Computed maximum shift of a host atom, outward shift of the neighbours and defect formation energy for a set of point defects in crystals that contain aluminium

For 11 point defects in crystals that contain aluminium, the maximum shift of a host atom, outward shift of the neighbours and defect formation energy were calculated with PET-OMat-S, using UPET, and are listed below.

```
crystal     crystal structure                                                defect  max. shift of a host atom (Å)  mean outward shift of neighbours (Å)  defect formation energy (eV)
Al2Ga3P5                  R3m     Al-on-Ga antisite (site 1 of 3), cell of 30 atoms                            0.0                                -0.005                         -0.41
AlInSbAs                 P3m1    Sb-on-As antisite (next to 4 In), cell of 36 atoms                            0.2                                 0.133                          0.38
Zr2Al                P6_3/mmc    Al-on-Zr antisite (14-fold site), cell of 36 atoms                            0.2                                 0.006                          0.72
AlInSbP                  Pmm2                   In-on-Sb antisite, cell of 32 atoms                            0.4                                -0.012                          1.29
Ta2NbAl12W               Pmmm            Al vacancy (site 2 of 6), cell of 31 atoms                            0.1                                -0.029                          1.74
YAl2              cubic Laves                          Al vacancy, cell of 23 atoms                            0.0                                -0.026                          1.89
HfAlNi                  P-62m            Ni vacancy (9-fold site), cell of 26 atoms                            0.1                                -0.006                          2.26
AlGa5As6                   R3     Al-on-As antisite (site 3 of 4), cell of 48 atoms                            0.1                                 0.021                          2.50
AlSb              zinc blende                          Sb vacancy, cell of 53 atoms                            0.3                                -0.250                          3.38
Al2GaAs2P                P3m1  As vacancy (next to 3 Al and 1 Ga), cell of 23 atoms                            0.5                                -0.161                          3.43
Al4GaP5                    Cm            Al vacancy (site 3 of 4), cell of 29 atoms                            0.1                                -0.062                          5.15
```

- In the table, the defect formation energy of the Al vacancy in Al4GaP5 (5.15 eV) is the highest, and that of the Al-on-Ga antisite in Al2Ga3P5 (-0.41 eV) the lowest.
- Crystals with a larger outward shift of the neighbours tend to have a lower defect formation energy.
- Compared with the In-on-Sb antisite in AlInSbP, the Al-on-As antisite in AlGa5As6 has a larger outward shift of the neighbours (0.021 Å against -0.012 Å) but a defect formation energy that is higher (2.50 eV against 1.29 eV). This pair runs against the tendency.

The energies listed are for neutral defects, taking the pure elements as the source and sink of atoms.